Calculated volume per atom and density for 9 crystals that contain oxygen. Method PBE, program VASP. Mean atomic mass: taken from the formula, not computed.

```
crystal,structure,volume per atom (Å³),mean atomic mass (u),density (g/cm³)
Tm3ZrO,Pm-3m,21.59,122.80,9.45
SnPb2O3,Pm,21.64,96.85,7.43
LiTaO2,P4/nmm,9.87,54.97,9.25
AgO2,Pnnm,13.17,46.62,5.88
TaSiO4,P-43m,11.83,45.51,6.39
Cr2O3,R-3c,9.96,30.40,5.07
MnO2,R-3m,11.99,28.98,4.01
MgZnO4,F-43m,10.10,25.61,4.21
Ca2BO6,Fm-3m,10.75,20.77,3.21
```

Of all entries, Tm3ZrO has the highest density and Ca2BO6 the lowest (9.45 g/cm³ and 3.21 g/cm³). Crystals with a higher density mostly have a higher mean atomic mass as well. Exception: LiTaO2 has the higher density (9.25 g/cm³ vs 7.43 g/cm³ for SnPb2O3), but its mean atomic mass is lower (54.97 u vs 96.85 u). For SnPb2O3 the mean atomic mass is higher than for LiTaO2, yet SnPb2O3 has the lower density. Its atoms occupy 21.64 Å³ each, those of LiTaO2 9.87 Å³.